# Results for crystals of three elements: mean nearest-neighbour distance and elastic constant C12

This table contains mean nearest-neighbour distance and elastic constant C12 of 10 crystals of three elements, computed at the LDA level with SIESTA 5.4.2.

\begin{tabular}{lrrr}
\hline
crystal & structure & mean nearest-neighbour distance (Å) & C12 (GPa) \\
\hline
AlGaSe3 & R-3 & 2.506 & 63 \\
MgAuP & P-62m & 2.571 & 119 \\
LiGaAu & half-Heusler & 2.579 & 73 \\
SrMg2Bi2 & P-3m1 & 2.999 & 26 \\
LiNbO3 & R3c & 1.915 & 65 \\
Al2NiRu & P4/mmm & 2.509 & 150 \\
B2AsP & P-4m2 & 1.993 & 25 \\
CdSnO3 & R32 & 2.110 & 174 \\
AlIn2P3 & I-4m2 & 2.453 & 34 \\
NbFeSb & half-Heusler & 2.542 & 118 \\
\hline
\end{tabular}

At the top of the range in elastic constant C12 stands CdSnO3 with 174 GPa. At the bottom stands B2AsP with 25 GPa. The elastic constant C12 and the mean nearest-neighbour distance do not appear to be related in any clear way here.